The table lists the ionisation energy and band gap of 15 films with (001) faces. All values were calculated with r2SCAN in VASP 6.6.1.

| crystal | crystal structure | film | ionisation energy (eV) | band gap (eV) |
|---|---|---|---|---|
| CaSO4(001) | Cmcm | 14.0 Å | 7.47 | 6.4 |
| PbF2(001) | P4_12_12 | 6.0 Å | 6.26 | 4.6 |
| SrH2(001) | Pnma | 18.0 Å | 4.57 | 3.6 |
| TiO2(001) | P2_1/c | 10.0 Å | 8.02 | 3.2 |
| MgTi2O5(001) | Cmcm | 5.0 Å | 6.23 | 3.2 |
| BaO2(001) | I4/mmm | 16.9 Å | 4.64 | 2.8 |
| CsI3(001) | Pnma | 5.0 Å | 6.30 | 2.4 |
| SrTe(001) | – | 13 Å, Sr at the surface | 4.74 | 2.3 |
| InCl(001) | Cmcm | 11.2 Å | 5.21 | 2.0 |
| Si3Sn(001) | Cmcm | 8.0 Å, H-capped | 4.83 | 1.4 |
| PbS(001) | rock salt | 8.9 Å | 4.61 | 1.3 |
| Li9Bi2Sb(001) | Immm | 14.0 Å | 4.00 | 1.2 |
| PbSe(001) | rock salt | 15.5 Å | 4.61 | 1.0 |
| ZnSb(001) | Pbca | 4.0 Å | 4.60 | 1.0 |
| NaSb(001) | P2_1/c | 16.4 Å | 3.52 | 1.0 |

Of all crystals in the table, TiO2(001) has the highest ionisation energy, at 8.02 eV. The lowest ionisation energy belongs to NaSb(001), at 3.52 eV. The ionisation energy and the band gap tend to rise together. Where the ionisation energy is higher, the band gap is mostly larger too.

The tendency fails for InCl(001) and SrH2(001). Of the two, InCl(001) has the higher ionisation energy, with 5.21 eV against 4.57 eV. But the band gap of InCl(001) is smaller: 2.0 eV against 3.6 eV. PbF2(001) and CsI3(001) are close in ionisation energy (6.26 eV, 6.30 eV). They differ clearly in band gap (4.6 eV, 2.4 eV). The ionisation energy averages 6.59 eV over the 4 crystals that contain oxygen. Over the rest it averages 4.84 eV.